# Calculated mean nearest-neighbour distance, density of states near the Fermi level and formation energy of crystals that contain nickel

We ran PBE calculations in SIESTA for 6 crystals that contain nickel. The table shows the resulting mean nearest-neighbour distance, density of states near the Fermi level and formation energy. The column with mean atomic mass needs no calculation. The formula fixes it.

| crystal | structure | mean nearest-neighbour distance (Å) | DOS within 0.2 eV of the Fermi level (states/eV per atom) | mean atomic mass (u) | formation energy (eV/atom) |
|---|---|---|---|---|---|
| Al3Ni5 | Cmmm | 2.45 | 0.504 | 47 | -0.579 |
| CrFeNi2 | P4mm | 2.46 | 0.983 | 56 | 0.033 |
| NiCu6 | C2/m | 2.53 | 0.434 | 63 | 0.012 |
| Co2NiSi3 | P-3m1 | 2.41 | 0.491 | 43 | -0.369 |
| Ti2NiPtSi4 | Pm | 2.42 | 0.371 | 58 | -0.496 |
| Ni2RuGe | Heusler | 2.54 | 1.315 | 73 | 0.113 |

- The largest mean nearest-neighbour distance is found for Ni2RuGe (2.54 Å), the smallest mean nearest-neighbour distance for Co2NiSi3 (2.41 Å).
- In most cases, the crystal with the larger mean nearest-neighbour distance also has the higher mean atomic mass.
- Al3Ni5 is an exception. Its mean nearest-neighbour distance is larger than that of Ti2NiPtSi4 (2.45 Å against 2.42 Å), but its mean atomic mass is lower (47 u against 58 u).